Below are 10 crystals of space group C2/m. The columns give their band gaps. These values come from PBE+U calculations in GPAW 26.7.0. The structures used here come from a relaxation with PBEsol. The mean atomic mass does not come from the calculations. The formula fixes it.

\begin{tabular}{lrr}
\hline
crystal & band gap (eV) & mean atomic mass (u) \\
\hline
Li3NbV3O8 & 0.000 & 26.30 \\
ZrV3O8 & 0.856 & 31.00 \\
Na2AlCoO4 & 2.917 & 24.49 \\
VPO5 & 2.021 & 23.13 \\
V2Zn2O7 & 2.135 & 31.33 \\
Li2FeSe3 & 0.000 & 51.11 \\
Li2FeS3 & 0.000 & 27.65 \\
Li2FeO3 & 0.000 & 19.62 \\
Co2CuBiO4 & 0.000 & 56.80 \\
V2Cd2O7 & 2.635 & 39.88 \\
\hline
\end{tabular}

Knowing the mean atomic mass does not help to predict the band gap for these crystals. The mean band gap is 0.000 eV for the 4 crystals that contain lithium. It is 1.761 eV for the others.